Density of states near the Fermi level and Fermi velocity of crystals of space group R-3m

We calculate the density of states near the Fermi level and Fermi velocity of 8 crystals of space group R-3m with WC, running SIESTA 5.4.2, and collect the results in this table. A prior relaxation with r2SCAN provides the crystal structures for these calculations. The mean atomic mass column needs only the formula of each crystal, not a calculation.

```
crystal,DOS within 0.2 eV of the Fermi level (states/eV per atom),mean Fermi velocity (×10⁵ m/s),mean atomic mass (u)
CuAg,0.277,12.63,85.7
AlCu,0.301,9.69,45.3
Sr2N,0.270,5.51,63.1
W2SiC,0.555,5.02,101.9
Ca2N,0.277,5.00,31.4
TaNbSi2,0.646,4.89,82.5
Ba2N,0.592,3.06,96.2
Y2C,0.944,2.17,63.3
```

Sr2N shows the lowest density of states near the Fermi level (0.270 states/eV per atom), while Y2C shows the highest (0.944 states/eV per atom). Crystals with a higher density of states near the Fermi level mostly have a lower Fermi velocity. The tendency does not hold for CuAg and Sr2N. Although CuAg has a higher density of states near the Fermi level (0.277 states/eV per atom, against 0.270 states/eV per atom for Sr2N), its Fermi velocity of 12.63 ×10⁵ m/s is higher than the 5.51 ×10⁵ m/s of Sr2N. The series Ca2N 0.277 states/eV per atom, Sr2N 0.270 states/eV per atom, Ba2N 0.592 states/eV per atom, in which one element descends its group, shows no consistent rise or fall in the density of states near the Fermi level.